Using UPET 0.3.1 with PET-MAD-S 1.6, we obtained the volume per atom and formation energy of 7 crystals that contain magnesium, listed below.

| crystal | structure | volume per atom (Å³) | formation energy (eV/atom) |
|---|---|---|---|
| Mg5HgTe6 | Cm | 34.009 | −0.939 |
| MgCd2S3 | Pmn2_1 | 24.424 | −1.111 |
| Mg3SeS2 | P3m1 | 23.882 | −1.600 |
| MgZn2CdS4 | P-42m | 21.675 | −1.123 |
| MgAg4Sb2 | R-3m | 20.989 | −0.039 |
| MgZnGa | I-4m2 | 20.975 | 0.168 |
| Mg4PbS5 | I4/mmm | 19.887 | −1.405 |

In this table, the formation energy and the volume per atom show no clear relation. Among these crystals, Mg5HgTe6 has the largest volume per atom (34.009 Å³) and Mg4PbS5 the smallest (19.887 Å³).